Maximum shift of a host atom, defect formation energy and outward shift of the neighbours for point defects in crystals that contain hafnium

This table gives the maximum shift of a host atom, defect formation energy and outward shift of the neighbours of 14 point defects in crystals that contain hafnium. Every value was computed with MACE-MPA-0+D3(BJ) using MACE 0.3.16.

```
crystal,crystal structure,defect,max. shift of a host atom (Å),defect formation energy (eV),mean outward shift of neighbours (Å)
ZrHf3O8,I-42m,"Zr-on-Hf antisite (site 2 of 2), cell of 48 atoms",0.03,0.63,0.029
HfSnSe3S,P3m1,"Se-on-Sn antisite, cell of 24 atoms",0.04,1.91,-0.025
HfSnSeS3,P3m1,"S-on-Sn antisite, cell of 24 atoms",0.33,3.13,-0.029
ZrHf3Se3S5,Cm,"Se vacancy (site 2 of 3), cell of 23 atoms",0.13,3.24,0.110
HfSnS4,P3m1,"S vacancy (site 3 of 4), cell of 23 atoms",0.13,3.83,0.119
ZrHfSi2O8,Pm,"O vacancy (site 4 of 8), cell of 23 atoms",0.35,4.69,0.124
HfTiO4,P2_1,"O vacancy (site 4 of 4), cell of 23 atoms",0.32,5.17,0.093
ZrHfO4,P-4m2,"O vacancy (next to 2 Zr), cell of 23 atoms",0.11,5.84,0.022
Hf2SiGeO8,I-4,"Si-on-Hf antisite (site 1 of 2), cell of 24 atoms",0.30,5.85,-0.076
Hf3TiO8,C222,"O vacancy (site 2 of 3), cell of 35 atoms",0.16,6.18,0.097
ZrHf2S6,C2/m,"Hf vacancy, cell of 26 atoms",0.90,7.09,-0.041
ZrHfTeO3,–,"O vacancy (site 3 of 3), sheet, cell of 23 atoms",0.24,7.10,0.235
Zr2Hf3Se10,P-3m1,"Hf vacancy (site 1 of 2), cell of 44 atoms",0.17,7.30,-0.170
Zr2HfTiO8,I-42m,"Zr vacancy, cell of 23 atoms",0.36,15.86,0.175
```

Here, defect formation energy and outward shift of the neighbours show no consistent connection. All defects are neutral. Their energies refer to atoms exchanged with the pure elements.